This table holds 13 crystals of space group Pmn2_1 that contain oxygen. Its columns give the lattice parameter a and density. All values came from PBEsol calculations in SIESTA.

| crystal | a (Å) | density (g/cm³) |
|---|---|---|
| ZrSnO4 | 3.2534 | 6.0 |
| HfWO5 | 3.8293 | 7.4 |
| VWO5 | 3.8016 | 6.0 |
| MoSnO4 | 3.2196 | 6.4 |
| WSnO5 | 3.7820 | 6.4 |
| BeCdO2 | 2.9847 | 6.2 |
| TaNbO5 | 3.8350 | 6.1 |
| TiWO5 | 3.7857 | 5.7 |
| MgZnO2 | 3.2896 | 4.2 |
| HfSnO4 | 3.2300 | 8.0 |
| TiSnO4 | 3.1044 | 5.6 |
| ZnBeO2 | 2.9051 | 4.9 |
| ZrTiO4 | 3.8996 | 3.0 |

- Of all the crystals, ZrTiO4 reached the largest lattice parameter a: 3.8996 Å. ZnBeO2 had the smallest lattice parameter a: 2.9051 Å.
- No clear pattern connected lattice parameter a with density among these crystals.
- We followed one group downward: TiSnO4 3.1044 Å, ZrSnO4 3.2534 Å, HfSnO4 3.2300 Å. The lattice parameter a changed direction along the way.